## Debye temperature and lattice parameter a calculated for crystals with the half-Heusler structure

The following table reports calculated Debye temperature and lattice parameter a for 19 crystals with the half-Heusler structure, obtained with PET-OMat-S in UPET.

```
crystal  elastic Debye temperature (K)  a (Å)
VFeSi                           496.86  5.462
CoMoSi                          420.52  5.546
TmNiP                           339.23  5.892
TaCoSn                          338.27  5.963
CoPtSi                          335.56  5.512
IrMoSi                          326.07  5.855
LuNiSb                          320.05  6.256
AlGaCu                          316.28  5.782
HfPdGe                          283.90  6.139
TaIrSn                          276.68  6.229
HfAlAu                          260.63  6.282
LuPdSb                          256.41  6.519
VPtSi                           252.59  5.823
HfGaAu                          246.92  6.265
LaNiBi                          231.09  6.734
LuPtBi                          209.52  6.664
InCuSn                          189.98  6.415
BaSrSn                          153.59  8.249
YPtSn                           149.36  6.657
```

The Debye temperature ranges from 149.36 K for YPtSn to 496.86 K for VFeSi. For the majority of entries, a crystal whose Debye temperature is higher than that of another has a smaller lattice parameter a. Comparing LuNiSb and VPtSi shows a deviation from this behaviour, since LuNiSb combines a higher Debye temperature (320.05 K against 252.59 K) with a lattice parameter a that is larger (6.256 Å against 5.823 Å). The same kind of exception also holds for TaCoSn and AlGaCu, where the Debye temperature of TaCoSn (338.27 K) is higher than that of AlGaCu (316.28 K), although the lattice parameter a of TaCoSn (5.963 Å) is larger than the 5.782 Å of AlGaCu. The 5 crystals that contain silicon have a mean Debye temperature of 366.32 K, compared with 255.14 K for the remaining crystals.